We calculated the entropy at 298 K and elastic constant C44 of 18 crystals with the half-Heusler structure with PBEsol, running VASP 6.6.1, and the values are set out in the table below. The mean atomic mass listed in the table followed from the formula alone, not from the calculations.

```
crystal,entropy at 298 K (J/(K·mol of atoms)),C44 (GPa),mean atomic mass (u)
TiCoSb,27.28,73,76
ScAuSn,36.52,60,120
ZrCoSb,29.80,72,91
ZrCoAs,27.50,83,75
ScPdSb,33.59,60,91
MgPdSb,35.51,36,84
LuNiSb,35.69,61,118
ZrCoP,24.00,82,60
MgZnSn,37.31,28,69
NaAlGe,29.59,29,41
MgAgAs,39.16,31,69
TiPtSn,33.07,70,121
HfPtSi,31.36,87,134
LiCdP,29.35,42,50
ScAgSn,36.08,51,91
ZrNiGe,28.43,86,74
ZrPdSi,28.19,76,75
ZrPtSi,29.43,78,105
```

Of all the crystals listed, HfPtSi had the highest elastic constant C44 and MgZnSn the lowest. In most cases, a crystal with a higher elastic constant C44 than another had a lower entropy at 298 K. An exception was found in LuNiSb and NaAlGe. Although the elastic constant C44 was higher for LuNiSb (61 GPa) than for NaAlGe (29 GPa), the entropy at 298 K of LuNiSb was higher: 35.69 J/(K·mol of atoms) against 29.59 J/(K·mol of atoms).